### Point defects in crystals that contain arsenic, calculated outward shift of the neighbours, defect formation energy and maximum shift of a host atom

Calculated values of outward shift of the neighbours, defect formation energy and maximum shift of a host atom for 8 point defects in crystals that contain arsenic follow. Method: PET-OMat-S. Program: UPET 0.3.1.

```
crystal      crystal structure                                                                         defect  mean outward shift of neighbours (Å)  defect formation energy (eV)  max. shift of a host atom (Å)
Al6SbAs5                  P3m1                                     As vacancy (site 2 of 5), cell of 35 atoms                                -0.324                         3.543                            0.8
AlGa4Sb3As2                R3m                           Sb vacancy (next to 1 Al and 3 Ga), cell of 29 atoms                                -0.310                         2.574                            0.6
Al2InAs2P                 P3m1                                             In-on-P antisite, cell of 54 atoms                                 0.209                         2.987                            0.4
In4AsN3                  P-43m                                            As-on-In antisite, cell of 32 atoms                                -0.286                         0.976                            0.3
Al5SbAs2P2                Imm2                             Sb-on-Al antisite (next to 4 As), cell of 30 atoms                                 0.275                         2.440                            0.3
LiMnAs                  P4/nmm                                            As-on-Mn antisite, cell of 24 atoms                                 0.288                         1.213                            0.3
NaFeAs                  P4/nmm                                                   Fe vacancy, cell of 23 atoms                                -0.132                         0.296                            0.2
InAs                      Imm2  In-on-As antisite, +2.25% biaxial strain in the (110) plane, cell of 32 atoms                                 0.143                         2.163                            0.2
```

Defect formation energy and maximum shift of a host atom tend to rise together: a higher defect formation energy mostly means a larger maximum shift of a host atom. The tendency fails for the In-on-As antisite in InAs compared with the As-on-In antisite in In4AsN3: defect formation energy 2.163 eV against 0.976 eV, yet maximum shift of a host atom 0.2 Å against 0.3 Å, so its maximum shift of a host atom is smaller despite its higher defect formation energy. Crystals that contain antimony (3 in the table) average 0.6 Å in maximum shift of a host atom, the remaining ones 0.3 Å. Only neutral defects are considered, and atoms are exchanged with the pure elements in computing their energies.